This table contains 7 crystals of two elements and their mean nearest-neighbour distance, band gap, maximum zone-centre phonon frequency without LO shift and minimum optical phonon frequency, each calculated with PBEsol+D3(BJ) in VASP.

```
crystal     structure  mean nearest-neighbour distance (Å)  band gap (eV)  max. phonon at Γ, no LO shift (cm⁻¹)  min. optical phonon at Γ (cm⁻¹)
BN           wurtzite                                 1.55           4.92                                1124.8                              469
TeO3             R-3c                                 1.93           1.41                                 808.1                              199
AlP          wurtzite                                 2.35           1.80                                 445.5                               94
La2O3           P-3m1                                 2.40           3.78                                 448.4                              109
GaSe         P6_3/mmc                                 2.43           0.81                                 312.6                               26
InSb         wurtzite                                 2.79           0.00                                 182.9                               23
K2Te     antifluorite                                 3.43           2.29                                 120.7                              118
```

The band gap and the minimum optical phonon frequency generally rise together across the table. The tendency does not hold for La2O3 and TeO3. The band gap of La2O3 is larger, 3.78 eV against 1.41 eV, but its minimum optical phonon frequency, 109 cm⁻¹, is lower than that of TeO3, 199 cm⁻¹. Of the crystals listed, BN has the largest band gap (4.92 eV) and InSb the smallest band gap (0.00 eV).